**Shear modulus and elastic constant C11 of crystals of space group Pm-3m**

I calculated the shear modulus and elastic constant C11 of 11 crystals of space group Pm-3m with PBE. The program used was SIESTA. The results are collected in the table.

| crystal | shear modulus (GPa) | C11 (GPa) |
|---|---|---|
| GaBi3Br3 | 8.8 | 82.72 |
| Mg3GaAs | 13.1 | 71.72 |
| K3AuO | 14.3 | 46.40 |
| Mg3GaP | 19.1 | 83.76 |
| Na3AuO | 23.9 | 73.80 |
| Mg3GaC | 43.6 | 125.39 |
| Mg3GaN | 51.8 | 126.45 |
| Sc3InB | 56.6 | 164.79 |
| Sc3InC | 81.9 | 210.72 |
| Sc3TlC | 83.2 | 213.20 |
| Sc3TiN4 | 169.6 | 433.53 |

When the elastic constant C11 is higher, the shear modulus is usually higher too. Comparing GaBi3Br3 and K3AuO shows an exception. The elastic constant C11 is higher for GaBi3Br3 (82.72 GPa) than for K3AuO (46.40 GPa). The shear modulus, however, is lower for GaBi3Br3 (8.8 GPa) than for K3AuO (14.3 GPa). The crystals Mg3GaN 126.45 GPa, Mg3GaP 83.76 GPa, Mg3GaAs 71.72 GPa differ in only one element. This element moves down the group, and the elastic constant C11 decreases each time.